**Crystals of space group C2/m that contain selenium: density and mean nearest-neighbour distance**

Here we look at 9 crystals of space group C2/m that contain selenium. For each of them the table gives the density and mean nearest-neighbour distance, calculated with PBEsol in SIESTA.

```
crystal,density (g/cm³),mean nearest-neighbour distance (Å)
Ge3SnSe4,5.796,2.7935
Ge3SnTe2Se2,6.120,2.8678
TaNbAl2Se8,6.063,2.5230
OsSe4,7.775,2.4647
Sr4ScNbSe8,4.709,2.7060
Cd2Sn2Te3Se,6.840,2.9706
Sn2Pb2Te3Se,7.343,3.0984
RuSe4,6.537,2.4646
FeSe4,6.208,2.3483
```

If we compare the mean nearest-neighbour distance with the density, no clear pattern appears in this set of crystals. Of all the crystals listed, Sn2Pb2Te3Se has the largest mean nearest-neighbour distance, at 3.0984 Å. The smallest mean nearest-neighbour distance belongs to FeSe4, at 2.3483 Å.